Listed below are 10 crystals that contain lanthanum together with their mean nearest-neighbour distance and band gap. All values were obtained from PBE+D3 calculations performed in SIESTA.

```
crystal    structure  mean nearest-neighbour distance (Å)  band gap (eV)
LaAlO3          R-3c                               2.0329            3.8
LaBO3         P2_1/m                               1.5918            4.2
LaAlSi        I4_1md                               2.7079            0.0
LaSbO4          Pbcn                               2.0891            2.7
La2AlGaO6       C2/m                               2.0244            3.9
LaAlO3          Imma                               2.0260            3.7
LaBiS2O       P4/nmm                               2.5478            0.8
La2O3          P-3m1                               2.4398            3.9
RbLaO2          R-3m                               2.5982            3.5
LaIO          P4/nmm                               2.7612            3.2
```

- Crystals with a larger mean nearest-neighbour distance tend to have a smaller band gap, although the relation is not strict.
- La2O3 and LaAlO3 (Imma) run against the tendency: with a mean nearest-neighbour distance of 2.4398 Å against 2.0260 Å, La2O3 has the larger mean nearest-neighbour distance, whereas its band gap, 3.9 eV against 3.7 eV, is larger.
- Of the crystals listed, LaIO has the largest mean nearest-neighbour distance (2.7612 Å) and LaBO3 the smallest (1.5918 Å).